This page collects the calculated longitudinal speed of sound and bulk modulus of 14 crystals of space group Pmm2, obtained with PET-OMAD-S in UPET.

```
crystal,longitudinal speed of sound (km/s),bulk modulus (GPa)
Ca3SbAs,3.9,29.9
Cd2Hg2Te2SeS,3.1,46.4
AlGa2InSb4,3.9,46.6
ScAuTeS,3.4,47.6
In4As3P,4.1,55.7
SiSnPbC,4.0,70.3
Au6GeSn,3.1,125.7
HfNbSiGe,4.5,135.0
ZrNb3Si4,6.1,151.2
Nb2AsP,6.1,166.5
TiCu6W,5.0,168.5
NbWSiGe,5.1,175.3
VWGe2,5.1,182.4
TaMoN2,6.7,330.2
```

Crystals with a higher longitudinal speed of sound mostly have a higher bulk modulus as well. Ca3SbAs and Au6GeSn are an exception. With 3.9 km/s against 3.1 km/s, Ca3SbAs has the higher longitudinal speed of sound, yet its bulk modulus of 29.9 GPa is lower than the 125.7 GPa of Au6GeSn. Of the crystals, 4 contain niobium. Their mean longitudinal speed of sound is 5.4 km/s, against 4.2 km/s for the others.